**Change in volume per atom, maximum gap near the Fermi level and distance to the site's neighbours of point defects in crystals that contain silver**

For 11 point defects in crystals that contain silver, we calculated the change in volume per atom, maximum gap near the Fermi level and distance to the site's neighbours with PBEsol as implemented in the unnamed plane-wave code.

```
crystal     crystal structure                      defect  change in volume (%)  max. gap near the Fermi level (eV)  mean distance to neighbours (Å)
AlAgS2                   P3m1                    12.5% Te                 6.133                               1.079                             2.62
AlAgO2               P6_3/mmc  As-doped, cell of 32 atoms                 3.461                               0.260                             2.07
AgGaS2                  I-42d  In-doped, cell of 32 atoms                 1.642                               0.832                             2.46
BaAgSeF                P4/nmm  Rb-doped, cell of 32 atoms                 1.184                               1.306                             2.77
Mg2AlAgS4               I-42m  Ca-doped, cell of 64 atoms                 0.932                               2.296                             2.65
ScV2AgO7                   C2  Nb-doped, cell of 33 atoms                 0.879                               1.817                             1.86
BeAg2SiS4                 I-4  Ga-doped, cell of 40 atoms                 0.659                               2.095                             2.27
Ag2GeS3                Cmc2_1  Se-doped, cell of 48 atoms                 0.514                               0.361                             2.32
Al2CuAgTe4                I-4  Bi-doped, cell of 32 atoms                 0.502                               0.774                             2.70
Ag2IBrO8                  I-4                      25% Cd                -0.592                               0.431                             2.50
InCd2AgS4               I-42m  Al-doped, cell of 40 atoms                -1.388                               0.695                             2.28
```

The data give no clear sign that the maximum gap near the Fermi level depends on the change in volume per atom. The largest maximum gap near the Fermi level in the table belongs to Ca-doped Mg2AlAgS4, at 2.296 eV, and the smallest maximum gap near the Fermi level to As-doped AlAgO2, at 0.260 eV.